**Results for crystals of space group C2/m: mean nearest-neighbour distance, formation energy, bulk modulus and transverse speed of sound**

Here we collect 14 crystals of space group C2/m and their mean nearest-neighbour distance, formation energy, bulk modulus and transverse speed of sound. Every value was calculated with PET-OMat-S, using UPET.

```
crystal    mean nearest-neighbour distance (Å)  formation energy (eV/atom)  bulk modulus (GPa)  transverse speed of sound (km/s)
Ti2AlN3                                  2.048                     −1.5171                 262                              5.90
WMoSi2Ge2                                2.653                     −0.1858                 182                              3.86
ZrHf2CrC4                                2.232                     −0.5788                 221                              3.86
Co3Ru                                    2.508                      0.1455                 144                              3.16
TaMo3N2                                  2.121                     −0.4242                 270                              3.14
Al3Cu3Ru4                                2.528                     −0.1559                 180                              2.85
NiCu6                                    2.521                      0.0015                 153                              2.49
Al2PtRh                                  2.597                     −0.7712                 161                              2.35
HfPt2SnS8                                2.444                     −0.6313                  42                              2.13
NiCu3Ag2                                 2.609                      0.1403                 128                              2.03
LiPSe2                                   2.403                     −0.5019                  18                              1.84
CaScGa8                                  2.627                     −0.2806                  57                              1.80
CsLi2AuS2                                2.526                     −0.9512                  10                              1.25
CsLiAu2S2                                2.554                     −0.7909                  10                              0.97
```

Ti2AlN3 comes out with the highest transverse speed of sound, at 5.90 km/s, while CsLiAu2S2 has the lowest transverse speed of sound, at 0.97 km/s. On the whole, the transverse speed of sound and the bulk modulus go up together: a higher transverse speed of sound tends to come with a higher bulk modulus. WMoSi2Ge2 and TaMo3N2 do not follow this. The transverse speed of sound of WMoSi2Ge2 is higher (3.86 km/s versus 3.14 km/s), but its bulk modulus of 182 GPa is lower than the 270 GPa of TaMo3N2. Averaged over the 3 crystals that contain lithium, the transverse speed of sound is 1.35 km/s. For the rest it is 3.05 km/s.